**Mean nearest-neighbour distance and density of crystals that contain scandium, as calculated**

For 9 crystals that contain scandium we calculated the mean nearest-neighbour distance and density with PET-OMat-S in UPET, and the table collects the results. Keep in mind that the mean atomic mass comes from the formula, not from the calculations.

| crystal | mean atomic mass (u) | mean nearest-neighbour distance (Å) | density (g/cm³) |
|---|---|---|---|
| Sc4Ga2PtIr (R-3m) | 88.3 | 2.85 | 8.057 |
| ScCd3 (P6_3/mmc) | 95.5 | 3.07 | 7.301 |
| ScRuP (P-62m) | 59.0 | 2.53 | 6.516 |
| ScFe2BiO6 (R3) | 46.2 | 2.04 | 6.336 |
| ScGeSbSe4 (Cmme) | 79.3 | 2.77 | 5.206 |
| ScGaB2N4 (I-4) | 24.0 | 1.71 | 4.564 |
| Y2ScBN4 (Pmm2) | 36.2 | 1.94 | 4.297 |
| Sc2V (P-6m2) | 47.0 | 2.84 | 3.935 |
| Sc2AsN (P3m1) | 44.7 | 2.24 | 3.655 |

Roughly speaking, the crystals that have the higher density are also the ones with the higher mean atomic mass, though there are exceptions. Not every pair fits. For ScGaB2N4 the density is 4.564 g/cm³ and for Sc2V it is 3.935 g/cm³, so ScGaB2N4 is ahead there. Its mean atomic mass, however, is lower: 24.0 u for ScGaB2N4, 47.0 u for Sc2V. Here Sc2V has heavier atoms than ScGaB2N4 and is still less dense. The explanation is the volume: each atom of Sc2V takes 19.813 Å³, each atom of ScGaB2N4 only 8.748 Å³. Density is mean atomic mass divided by volume per atom, so nothing else is needed. If we split the table, the 3 crystals that contain nitrogen average 4.172 g/cm³ in density, and the others average 6.225 g/cm³. The density is highest for Sc4Ga2PtIr (8.057 g/cm³) and lowest for Sc2AsN (3.655 g/cm³).